**Computed mean nearest-neighbour distance, density of states near the Fermi level and work function of films that contain tungsten**

We calculate the mean nearest-neighbour distance, density of states near the Fermi level and work function of 9 films that contain tungsten with PBE in GPAW and collect the values in the table below.

| crystal | crystal structure | film | mean nearest-neighbour distance (Å) | DOS within 0.2 eV of the Fermi level (states/eV per atom) | work function (eV) |
|---|---|---|---|---|---|
| PdWSi(001) | Pnma | 14.9 Å | 2.46 | 0.5 | 4.6 |
| Ti2Cu3W(11-20) | – | 8 Å, W at the surface | 2.48 | 1.0 | 4.3 |
| CoNiW2(110) | Pmmm | 10.9 Å | 2.58 | 0.9 | 5.1 |
| WSi2(001) | I4/mmm | 15.7 Å | 2.59 | 0.4 | 4.5 |
| WGe2(100) | I4/mmm | 8.4 Å | 2.65 | 0.5 | 4.7 |
| TiGa6W(010) | C2/m | 9.5 Å | 2.66 | 0.6 | 4.4 |
| Nb2W2Mo(100) | C2/m | 19.7 Å | 2.70 | 0.7 | 4.2 |
| TaW2Mo2(100) | – | 13 Å, Ta at the surface | 2.70 | 0.7 | 3.8 |
| W7Mo2(001) | – | 14 Å, Mo at the surface | 2.70 | 0.7 | 3.9 |

The table shows a tendency for the work function to decrease as the mean nearest-neighbour distance increases. WGe2(100) breaks the pattern relative to Ti2Cu3W(11-20). Its mean nearest-neighbour distance is larger (2.65 Å against 2.48 Å), and still its work function is larger (4.7 eV against 4.3 eV). The tendency fails again for CoNiW2(110) against PdWSi(001). With 2.58 Å, CoNiW2(110) has a larger mean nearest-neighbour distance than PdWSi(001) with 2.46 Å, while its work function, 5.1 eV, is larger than the 4.6 eV of PdWSi(001).